For 14 sheets that contain chromium I calculated the maximum atomic spin moment, mean nearest-neighbour distance and electron affinity with PBEsol, running the calculations in VASP. The table lists the results.

| crystal | max. spin moment of an atom (μB) | mean nearest-neighbour distance (Å) | electron affinity (eV) |
|---|---|---|---|
| Cr2BrClO2 | 2.83 | 2.10 | 4.772 |
| CrSnTe3 | 3.00 | 2.74 | 4.681 |
| CrBr3 | 2.89 | 2.48 | 4.573 |
| TiCrCl6 | 3.00 | 2.35 | 5.066 |
| CrPS4 | 2.76 | 2.10 | 4.994 |
| CrAlBr6 | 2.87 | 2.48 | 4.601 |
| Cr2AsPS8 | 2.73 | 2.16 | 5.615 |
| VCr2CoCl12 | 2.83 | 2.28 | 5.697 |
| CrSBr | 2.88 | 2.40 | 5.252 |
| CrGaBr6 | 2.84 | 2.48 | 4.799 |
| CrSiTe3 | 3.00 | 2.52 | 4.568 |
| CrCoCl6 | 2.76 | 2.24 | 5.358 |
| VCrCl6 | 2.86 | 2.33 | 5.754 |
| CrGeTe3 | 2.99 | 2.58 | 4.685 |

Most crystals with a larger mean nearest-neighbour distance also come out with a larger maximum atomic spin moment. This does not hold for CrBr3 and TiCrCl6: CrBr3 has the larger mean nearest-neighbour distance of the two, 2.48 Å against 2.35 Å, and still the smaller maximum atomic spin moment, 2.89 μB against 3.00 μB. The tendency likewise fails for CrGaBr6 against CrSBr. The mean nearest-neighbour distance is larger for CrGaBr6 (2.48 Å) than for CrSBr (2.40 Å), while the maximum atomic spin moment is smaller for CrGaBr6 (2.84 μB) than for CrSBr (2.88 μB).